## Films that contain phosphorus compared by band gap, ionisation energy and electron affinity

Each row of the table is one of 7 films that contain phosphorus, and the columns give the band gap, ionisation energy and electron affinity. These values were obtained by calculation with r2SCAN+D3(BJ) in GPAW. The structures used here were relaxed beforehand with PBEsol, another method.

```
crystal,crystal structure,film,band gap (eV),ionisation energy (eV),electron affinity (eV)
AlP(11-20),wurtzite,3.9 Å,2.549,6.237,3.69
BeSiP2(11-20),R3m,9.0 Å,0.243,5.518,5.27
GaP(10-10),wurtzite,10.0 Å,1.719,5.487,3.77
Al2GaAs2P(11-20),P3m1,4.0 Å,2.205,5.866,3.66
Ga3As2P(100),I-4m2,5.9 Å,0.445,5.325,4.88
BP(110),zinc blende,20.8 Å,0.589,5.659,5.07
AlIn2P3(010),Imm2,18.2 Å,1.535,5.531,4.00
```

Scanning the electron affinity column, you will find the largest value for BeSiP2(11-20), at 5.27 eV, and the smallest for Al2GaAs2P(11-20), at 3.66 eV. Sort the rows by electron affinity and the band gap mostly drops as you go, so a larger electron affinity usually means a smaller band gap. Not every pair follows this rule. AlP(11-20) has a larger electron affinity than Al2GaAs2P(11-20) (3.69 eV against 3.66 eV), yet its band gap is larger: 2.549 eV against 2.205 eV. The 3 crystals that contain aluminium have a mean electron affinity of 3.78 eV. For the others the mean is 4.75 eV.